# Results for crystals of space group P-42m: lattice parameter a, bulk modulus and Poisson's ratio

The table lists lattice parameter a, bulk modulus and Poisson's ratio for 9 crystals of space group P-42m. All values were calculated with PET-MAD-S 1.6 in UPET 0.3.1.

```
crystal    a (Å)  bulk modulus (GPa)  Poisson's ratio
Y4P2Se2S   6.550               50.12           0.4092
YAl2GaN4   4.603              171.95           0.3184
Tl5CuSe8   5.953               28.93           0.2815
In4SbAs2P  6.171               54.18           0.3092
In4AsPN2   5.473               88.49           0.3265
Ga4Sb2AsP  5.835               58.22           0.2413
YTi2AlN4   4.692              176.10           0.3202
ScAl2GaN4  4.515              181.39           0.2890
AlGaB2As4  5.173               90.71           0.2055
```

No clear link between Poisson's ratio and lattice parameter a appears in these data. The Poisson's ratio is highest for Y4P2Se2S (0.4092) and lowest for AlGaB2As4 (0.2055).